# Crystals that contain cadmium, calculated band gaps

This record gives calculated band gaps for 20 crystals that contain cadmium. The calculations were run in GPAW 26.7.0 with TASK. The geometries used were taken from prior relaxations with r2SCAN. The mean atomic mass column was taken from the formula, not from the calculations.

| crystal | structure | mean atomic mass (u) | band gap (eV) |
|---|---|---|---|
| BeCdSe2 | P-4m2 | 69.8 | 3.0 |
| Zn2Cd2Te3Se | P3m1 | 102.2 | 1.4 |
| Mg7Zn2CdSe4S6 | P1 | 46.1 | 4.0 |
| CdSe | wurtzite | 95.7 | 2.0 |
| Cd4Se3S | P-43m | 89.8 | 2.1 |
| BeCdSeS | Pmm2 | 58.1 | 3.0 |
| CdPbS2 | I4/mcm | 95.9 | 0.8 |
| ZnCd4Se2S3 | Imm2 | 76.9 | 2.2 |
| Cd4Te2SeS | Pm | 102.0 | 1.4 |
| CdS | zinc blende | 72.2 | 2.6 |
| Cd6Te3Se2S | P3m1 | 103.9 | 1.4 |
| CdS | wurtzite | 72.2 | 2.7 |
| CdCu2SiTe4 | Ama2 | 97.2 | 0.9 |
| Mg3Zn2Cd5Se4S6 | P1 | 63.7 | 2.9 |
| Cd4SeS3 | Amm2 | 78.1 | 2.3 |
| Cd2SeS | Cm | 84.0 | 2.3 |
| ZnCd3O4 | Cmmm | 58.3 | 0.7 |
| In2CdSnAs4 | I-42m | 95.1 | 0.5 |
| MgHfCdGeO6 | R3 | 48.4 | 4.7 |
| Cd4Te3Se | Amm2 | 113.9 | 1.6 |

A larger band gap mostly went together with a lower mean atomic mass. Against the tendency, Cd4Se3S shows a larger band gap than ZnCd3O4 (2.1 eV vs. 0.7 eV), while its mean atomic mass is higher (89.8 u vs. 58.3 u). Another departure from the tendency was recorded for Cd4Te3Se against In2CdSnAs4. Although Cd4Te3Se had the larger band gap of the two (1.6 eV versus 0.5 eV), its mean atomic mass was higher than that of In2CdSnAs4 (113.9 u versus 95.1 u). The 3 crystals that contain magnesium had a mean band gap of 3.9 eV, the others one of 1.8 eV. The band gap ranged from 0.5 eV for In2CdSnAs4 to 4.7 eV for MgHfCdGeO6. Whether each of these crystals could be synthesised was outside what the calculations showed. Some had been proposed only on paper.